## Computed change in volume per atom and distance to the site's neighbours of point defects in crystals that contain selenium

Each row of the table is one of 17 point defects in crystals that contain selenium, and the columns give the change in volume per atom and distance to the site's neighbours. All values come from calculations with PET-MAD-S 1.6, run in UPET.

| crystal | crystal structure | defect | change in volume (%) | mean distance to neighbours (Å) |
|---|---|---|---|---|
| Zn6SeS5 | P3m1 | As-doped, cell of 36 atoms | 1.050 | 2.3619 |
| CuSe2 | Pa-3 | 12.5% S | -1.951 | 2.4237 |
| ZnCdSe2 | P3m1 | 25% As | -0.499 | 2.4839 |
| ZnHgSeS | R3m | 14.3% Au, +3% biaxial strain in the (0001) plane | -0.593 | 2.5576 |
| Cu2SeS | P3m1 | 16.7% Sb | 0.656 | 2.5944 |
| Cu3SbSe4 | I-42m | 16.7% Cd | 5.156 | 2.6395 |
| InCuSe2 | I-42d | Sn-doped, cell of 32 atoms | 0.470 | 2.6582 |
| IrSnSe | P2_1/c | Sb-doped, cell of 36 atoms | 0.013 | 2.6594 |
| ZrHf3Se8 | P-4m2 | 12.5% Cl | -1.464 | 2.7010 |
| PdSe2 | Pa-3 | Bi-doped, cell of 24 atoms | 1.467 | 2.7103 |
| Cd2TeSe | R3m | Sb-doped, −2.4% biaxial strain in the (0001) plane, cell of 28 atoms | 0.178 | 2.7178 |
| Cd2SeS | R-3m | 25% Cl | 1.116 | 2.8546 |
| CdPb4SeS4 | Cm | 25% P | -1.510 | 2.8608 |
| SnSe | rock salt | 6.25% Sb | 0.208 | 3.0349 |
| BaTeSe | Cc | 12.5% Cl | -1.927 | 3.1330 |
| Sn2TeSe | R-3m | 25% I | 3.293 | 3.4293 |
| K3BaSe2Cl | P4/mmm | I-doped, cell of 28 atoms | 2.099 | 3.4321 |

Comparing the distance to the site's neighbours with the change in volume per atom across the table, no clear pattern appears.